### Crystals with the zinc-blende structure: minimum direct gaps

This table gathers calculated minimum direct gaps for 12 crystals with the zinc-blende structure. The calculations were done in VASP with HSE06. The crystal structures had been relaxed with PBE before these calculations. The mean atomic mass in the table is not a result of the calculations. It follows directly from the formula.

```
crystal  mean atomic mass (u)  minimum direct gap (eV)
ScN                     29.48                    3.652
AlP                     28.98                    3.997
CuBr                    71.72                    2.135
BeS                     20.54                    6.841
BeSe                    43.99                    5.349
LaAs                   106.92                    2.033
BeO                     12.51                    9.309
AlSb                    74.37                    2.070
BeTe                    68.31                    4.485
BN                      12.41                   10.550
AlAs                    50.95                    2.626
GaN                     41.87                    2.775
```

The minimum direct gap and the mean atomic mass mostly move in opposite directions here. The tendency does not hold everywhere. Compare BeTe and GaN: the minimum direct gap is 4.485 eV for BeTe and 2.775 eV for GaN, while the mean atomic mass is 68.31 u for BeTe and 41.87 u for GaN, so the mean atomic mass of BeTe is higher. Of the crystals in the table, BN has the largest minimum direct gap, at 10.550 eV, and LaAs has the smallest minimum direct gap, at 2.033 eV. Averaged over the 4 crystals that contain beryllium, the minimum direct gap is 6.496 eV. For the rest it is 3.730 eV. The series BeO 9.309 eV, BeS 6.841 eV, BeSe 5.349 eV, BeTe 4.485 eV swaps one element for the next one down its group, and each step lowers the minimum direct gap.